For 10 films with (010) faces, the table gives the density of states near the Fermi level and work function as calculated with PW91 in GPAW. The structures come from an earlier relaxation with PBE.

```
crystal       crystal structure                     film  DOS within 0.2 eV of the Fermi level (states/eV per atom)  work function (eV)
ZnCuS2(010)              Pmc2_1                   19.5 Å                                                      0.706               5.719
PtSi(010)                  Pnma                    9.1 Å                                                      0.374               5.035
CoCuSi2(010)             Pmn2_1                   10.4 Å                                                      0.425               4.590
Ta3CN2(010)                Amm2                   13.8 Å                                                      0.362               4.549
HfTiSi4(010)               Amm2                    7.2 Å                                                      0.703               4.538
TaNbAsP(010)               Imm2                    5.1 Å                                                      0.970               4.494
TiAl2(010)                 Cmmm                   12.1 Å                                                      0.484               4.256
TiSi(010)                     –  13 Å, Ti at the surface                                                      0.668               3.580
Ba2InBi(010)               Amm2                    5.3 Å                                                      1.542               2.440
BaPb(010)                  Cmcm                   12.9 Å                                                      0.376               2.064
```

We see no clear link between the work function and the density of states near the Fermi level here. Ta3CN2(010) and TaNbAsP(010) have nearly the same work function, 4.549 eV and 4.494 eV, yet their density of states near the Fermi level differs clearly: 0.362 states/eV per atom against 0.970 states/eV per atom. We find the highest density of states near the Fermi level for Ba2InBi(010), at 1.542 states/eV per atom, and the lowest density of states near the Fermi level for Ta3CN2(010), at 0.362 states/eV per atom.